## Point defects in crystals that contain tellurium: change in volume per atom, distance to the site's neighbours and density of states near the Fermi level

Below are 11 point defects in crystals that contain tellurium. The columns give their change in volume per atom, distance to the site's neighbours and density of states near the Fermi level. These values come from r2SCAN calculations in the unnamed plane-wave code.

| crystal | crystal structure | defect | change in volume (%) | mean distance to neighbours (Å) | DOS within 0.4 eV of the Fermi level (states/eV per atom) |
|---|---|---|---|---|---|
| ReMoTe2S2 | Imm2 | As-doped, cell of 24 atoms | 0.28 | 2.4796 | 0.44 |
| Sn4TeSe2S5 | Cm | As-doped, cell of 24 atoms | 0.64 | 2.7319 | 0.16 |
| NiTe | NiAs type | Ga-doped, +0.5% biaxial strain in the (0001) plane, cell of 32 atoms | 1.11 | 2.7394 | 0.62 |
| ZrTe | WC type | P-doped, cell of 36 atoms | −1.14 | 2.7614 | 0.29 |
| GaIn3GeTe5 | Imm2 | As-doped, cell of 30 atoms | −1.69 | 2.7851 | 0.37 |
| Hf5Te4 | I4/m | Cl-doped, cell of 27 atoms | −1.46 | 2.8064 | 0.52 |
| SnSb2Te2S2 | R-3m | 14.3% Ag | −1.26 | 2.8156 | 0.31 |
| GaTe | rock salt | Se-doped, cell of 32 atoms | −1.15 | 2.8342 | 0.37 |
| PdTe2 | CdI2 type | 16.7% I | 4.05 | 2.8406 | 0.52 |
| HfSnTe4 | Imma | 12.5% Cl | 0.84 | 2.8977 | 0.31 |
| GaIn3Te4 | P-1 | Zn-doped, cell of 32 atoms | −1.56 | 2.9584 | 0.37 |

The distance to the site's neighbours and the change in volume per atom seem unrelated in this set. The 3 crystals that contain gallium have a mean change in volume per atom of −1.47 %. The remaining crystals average 0.38 %.